For 18 films with (100) faces, we calculated the minimum direct gap, ionisation energy and electron affinity with LDA in CP2K, and the results are listed in the table. Keep in mind that the structures were not relaxed with the same method: the relaxation was done with PBE.

| crystal | crystal structure | film | minimum direct gap (eV) | ionisation energy (eV) | electron affinity (eV) |
|---|---|---|---|---|---|
| Al2O3(100) | Pbcn | 10.6 Å | 3.97 | 6.40 | 2.4 |
| Si2Ge3Sn(100) | I-4m2 | 8.2 Å, H-capped | 0.91 | 4.25 | 3.3 |
| Sc3GaN4(100) | I4/mmm | 11.2 Å | 0.82 | 4.28 | 3.5 |
| YZnAsO(100) | P4/nmm | 4.0 Å | 0.94 | 4.46 | 3.5 |
| Ga2SeS2(100) | Imm2 | 3.7 Å | 2.58 | 6.06 | 3.7 |
| Si4Ge(100) | C2/m | 16.9 Å, H-capped | 0.95 | 4.67 | 3.8 |
| GaAlN2(100) | Pmn2_1 | 7.9 Å | 2.09 | 6.02 | 3.9 |
| LaAl2BiO6(100) | I-42m | 10.7 Å | 2.43 | 6.41 | 4.1 |
| ZrTiO4(100) | I-4m2 | 3.9 Å | 3.76 | 7.60 | 4.2 |
| Zn4CdSe5(100) | I-4m2 | 8.2 Å | 1.51 | 5.74 | 4.2 |
| ZnHg4Te5(100) | I-4m2 | 7.0 Å | 0.89 | 5.16 | 4.3 |
| Ga2In3As4P(100) | Imm2 | 6.3 Å | 0.68 | 5.03 | 4.7 |
| In2SeS(100) | Pmn2_1 | 6.1 Å | 0.60 | 5.42 | 4.8 |
| Si3GeC2(100) | Imm2 | 6.5 Å | 0.53 | 5.18 | 4.9 |
| ScInO3(100) | C2/m | 17.3 Å | 2.39 | 7.10 | 4.9 |
| Al2Ga3As5(100) | Imm2 | 6.1 Å | 0.60 | 5.23 | 4.9 |
| MgZnF4(100) | P-42_1m | 7.1 Å | 4.35 | 9.29 | 4.9 |
| Ga2O3(100) | C2/m | 6.1 Å | 1.89 | 7.50 | 5.6 |

The minimum direct gap runs from 0.53 eV for Si3GeC2(100) up to 4.35 eV for MgZnF4(100). You will see that minimum direct gap and ionisation energy tend to rise together: where the minimum direct gap is larger, the ionisation energy is mostly higher as well. A counterexample is Si2Ge3Sn(100), which has a larger minimum direct gap than Si3GeC2(100) (0.91 eV against 0.53 eV) and still an ionisation energy that is lower (4.25 eV against 5.18 eV). YZnAsO(100) and In2SeS(100) likewise do not follow the tendency. With 0.94 eV, YZnAsO(100) has the larger minimum direct gap (compared with 0.60 eV for In2SeS(100)), but the ionisation energy of YZnAsO(100) is lower, 4.46 eV as opposed to 5.42 eV.